Mean nearest-neighbour distance, work function and surface energy of films that contain nickel

The table below lists mean nearest-neighbour distance, work function and surface energy for 9 films that contain nickel, calculated with PBE in CP2K.

\begin{tabular}{lrrrrr}
\hline
crystal & crystal structure & film & mean nearest-neighbour distance (Å) & work function (eV) & surface energy (J/m²) \\
\hline
NiS2(001) & Pa-3 & 8.3 Å & 2.172 & 4.676 & 0.24 \\
NiSi2(111) & fluorite & 15.6 Å & 2.343 & 4.526 & 1.04 \\
NiPtSi(110) & I-4m2 & 3.9 Å & 2.378 & 5.090 & 1.57 \\
AlNi(001) & P2\_13 & 4.6 Å & 2.379 & 4.616 & 1.80 \\
Al2Ni(11-20) & P-3m1 & 8.3 Å & 2.428 & 4.210 & 1.41 \\
Al3Ni2(0001) & P-3m1 & 19.7 Å & 2.439 & 4.136 & 1.69 \\
NiRuGe2(100) & P2\_1 & 9.4 Å & 2.440 & 4.488 & 1.40 \\
NiPtGe2(100) & Pmn2\_1 & 3.7 Å & 2.501 & 4.591 & 0.89 \\
YNi(010) & Pnma & 6.2 Å & 2.616 & 3.444 & 1.29 \\
\hline
\end{tabular}

Of all entries, AlNi(001) shows the highest surface energy and NiS2(001) the lowest: 1.80 J/m² against 0.24 J/m². Work function does not follow surface energy in any clear way across this table. The 3 entries that contain aluminium have an average surface energy of 1.63 J/m², compared with 1.07 J/m² for all other entries.